For 9 films with (100) faces, the net spin moment per atom and work function were calculated with PBEsol, using SIESTA, and are collected in the table that follows. The structures on which these results rest had been relaxed with PBE beforehand.

\begin{tabular}{lrrrr}
\hline
crystal & crystal structure & film & net moment per atom (μB) & work function (eV) \\
\hline
VO2(100) & P4\_2/mnm & 6.9 Å & 0.329 & 5.7 \\
NiPt(100) & C2/m & 8.7 Å & 0.570 & 5.4 \\
TiVO4(100) & I-4m2 & 5.7 Å & 0.136 & 4.7 \\
FeNi3(100) & I4/mmm & 3.5 Å & 1.281 & 4.5 \\
MnGaGe(100) & P4/nmm & 7.9 Å & 0.884 & 4.5 \\
NbVO4(100) & Imm2 & 8.0 Å & 0.333 & 4.3 \\
Fe2Ni3(100) & C2/m & 7.2 Å & 1.512 & 4.2 \\
MnFe6(100) & C2/m & 13.3 Å & 2.186 & 3.9 \\
Fe2Ru(100) & Fmmm & 5.7 Å & 1.795 & 3.9 \\
\hline
\end{tabular}

A general tendency may be observed here: the larger the work function, the smaller, as a rule, the net spin moment per atom. One exception is FeNi3(100). Its work function of 4.5 eV exceeds the 4.3 eV of NbVO4(100), while its net spin moment per atom, at 1.281 μB, is larger than that of NbVO4(100), at 0.333 μB. Averaged over the 4 crystals that contain iron, the work function is 4.1 eV. For the remaining crystals the mean is 4.9 eV.